Calculated substitution energy, distance to the site's neighbours and change in volume per atom for point defects in crystals that contain carbon

The values in the following table, the substitution energy, distance to the site's neighbours and change in volume per atom of 7 point defects in crystals that contain carbon, were obtained from HSE06 calculations in the unnamed code.

| crystal | crystal structure | defect | substitution energy (eV) | mean distance to neighbours (Å) | change in volume (%) |
|---|---|---|---|---|---|
| Ta2Nb4C3 | Cm | Mo-doped, cell of 27 atoms | 0.827 | 2.146 | -0.77 |
| V2GaC | P6_3/mmc | Si-doped, cell of 32 atoms | -0.045 | 2.763 | -0.78 |
| Zr2Al4C5 | R-3m | N-doped, cell of 33 atoms | -3.450 | 2.048 | -1.01 |
| SiC | zinc blende | Mg-doped, cell of 54 atoms | 4.984 | 2.098 | 1.32 |
| TaSi4C5 | P3m1 | Ga-doped, cell of 40 atoms | -0.344 | 2.030 | -0.92 |
| Nb2C | CdI2 type | O-doped, cell of 27 atoms | -1.642 | 2.214 | -0.22 |
| Ta2GaC | P6_3/mmc | Sn-doped, cell of 32 atoms | 0.832 | 2.992 | 1.19 |

At 1.32 %, the change in volume per atom of Mg-doped SiC is the largest in the table. At the other end stands N-doped Zr2Al4C5, whose change in volume per atom of -1.01 % is the smallest. Crystals with a larger change in volume per atom tend to have a higher substitution energy as well. One exception is O-doped Nb2C, which has a larger change in volume per atom than Si-doped V2GaC (-0.22 % against -0.78 %) but a lower substitution energy (-1.642 eV against -0.045 eV).

Each defect is neutral, and its energy assumes that atoms are exchanged with the pure elements.